Data brief on point defects in crystals that contain selenium: gap between filled and empty levels and defect formation energy

The table lists 12 point defects in crystals that contain selenium with their gap between filled and empty levels and defect formation energy. I calculated all values with PBEsol in GPAW.

\begin{tabular}{lrrrr}
\hline
crystal & crystal structure & defect & gap between filled and empty levels (eV) & defect formation energy (eV) \\
\hline
Zn6SeS5 & P3m1 & Zn vacancy (site 1 of 6), cell of 35 atoms & 0.000 & 4.1 \\
BiSbTe2Se & – & Se vacancy (next to 2 Bi and 4 Sb), sheet, cell of 19 atoms & 0.258 & 1.9 \\
Cd2TeSe & P-4m2 & Se interstitial, +2\% biaxial strain in the (001) plane, cell of 33 atoms & 0.570 & 0.8 \\
AlTlSeS & R3m & Se vacancy, cell of 27 atoms & 0.000 & 1.8 \\
AlGa5Se3S3 & – & Ga vacancy (next to 1 Al, 2 S and 1 Se), sheet, cell of 35 atoms & 0.000 & 2.3 \\
Na6AsPSe8 & P-4 & Na vacancy (site 1 of 4), cell of 31 atoms & 0.000 & 2.5 \\
Y2Se2S & P-6m2 & Se-on-S antisite, −1\% biaxial strain in the (0001) plane, cell of 35 atoms & 0.714 & 0.9 \\
Ag2WGeSe6 & R3 & Ag vacancy (site 2 of 2), cell of 29 atoms & 0.000 & 0.7 \\
Zn6Te3Se2S & Pm & Se vacancy (site 1 of 2), cell of 23 atoms & 1.098 & 3.4 \\
Sn2Pb2SeS3 & Cm & Pb vacancy (next to 5 S and 1 Se), cell of 31 atoms & 0.000 & 1.2 \\
Bi2SeO2 & I4/mmm & Se interstitial, cell of 26 atoms & 0.645 & 2.3 \\
GeSeS & – & Se vacancy, sheet, cell of 35 atoms & 0.000 & 0.1 \\
\hline
\end{tabular}

For defect formation energy, the range runs from 0.1 eV for the Se vacancy in GeSeS up to 4.1 eV for the Zn vacancy in Zn6SeS5. There is no evident trend connecting the defect formation energy with the gap between filled and empty levels in these data. All defects are neutral. Their energies refer to atoms exchanged with the pure elements.